## Crystals that contain vanadium: net spin moments per atom

For 18 crystals that contain vanadium, the net spin moments per atom were calculated with rSCAN, using VASP 6.6.1. The results are given in the following table. The crystal structures had been relaxed beforehand with PBE. The mean atomic mass given in the table was not a result of the calculations but followed directly from the chemical formula.

```
crystal    structure  net moment per atom (μB)  mean atomic mass (u)
NaLiVO2           Cm                      0.00                 22.57
VAl3O6            R3                      0.20                 22.79
Ti3VO8         P-4m2                      0.08                 26.88
VO2           P4_2nm                      0.00                 27.65
VCrO4           Cmmm                      0.50                 27.82
VCrO4           Imma                      0.50                 27.82
VMnO4         P2_1/c                      0.67                 28.31
Ti2VMoO8        Cmm2                      0.25                 30.88
V2NiSnO8        C2/m                      0.17                 33.94
HfTi2VO8          P2                      0.08                 37.76
HfTi2VO8        Cmm2                      0.08                 37.76
V3WO8           Pmmm                      0.35                 38.72
Ca3VBiO7        I4mm                      0.08                 41.01
TaNbV2O8        Immm                      0.33                 41.98
Hf2TiVO8        P2/m                      0.08                 48.65
Ba2VSnO6      P4/mmm                      0.10                 54.03
VWN2          P4/mmm                      0.35                 65.70
HfTi2VSe8         P2                      0.09                 79.74
```

- The values in the table gave no indication that the net spin moment per atom depended on the mean atomic mass in a systematic way.
- Averaged over the 4 crystals that contain hafnium, the net spin moment per atom was 0.08 μB, compared with 0.26 μB for the remaining crystals.
- With values of mean atomic mass of 27.65 u and 27.82 u, VO2 and VCrO4 (Cmmm) were almost alike in this respect, yet their net spin moment per atom was clearly different: 0.00 μB for VO2 and 0.50 μB for VCrO4 (Cmmm).